**Band gap, shear modulus, formation energy and mean nearest-neighbour distance of crystals that contain oxygen**

The 6 crystals that contain oxygen in the table below were treated with PBE+D3 in CP2K, and their calculated band gap, shear modulus, formation energy and mean nearest-neighbour distance are listed.

```
crystal    structure  band gap (eV)  shear modulus (GPa)  formation energy (eV/atom)  mean nearest-neighbour distance (Å)
Ba2O3         I4_1md            2.9                24.57                       -2.13                                2.209
ZnO         P4_2/mnm            0.8                28.58                       -1.42                                1.964
Bi4PBrO4        C2/m            0.3                32.64                       -0.77                                2.440
LuGa3O6           Cm            2.1                56.20                       -2.27                                1.912
SiGe2SnO8       Pmmm            1.0               120.24                       -1.73                                1.882
SiGeO4          Pmmm            2.4               153.89                       -2.07                                1.830
```

The shear modulus broadly decreases as the mean nearest-neighbour distance increases across the table. Bi4PBrO4 and Ba2O3 depart from this pattern: with 2.440 Å against 2.209 Å, Bi4PBrO4 has the larger mean nearest-neighbour distance, yet its shear modulus of 32.64 GPa is higher than the 24.57 GPa found for Ba2O3. Bi4PBrO4 shows the largest mean nearest-neighbour distance (2.440 Å) and SiGeO4 the smallest (1.830 Å).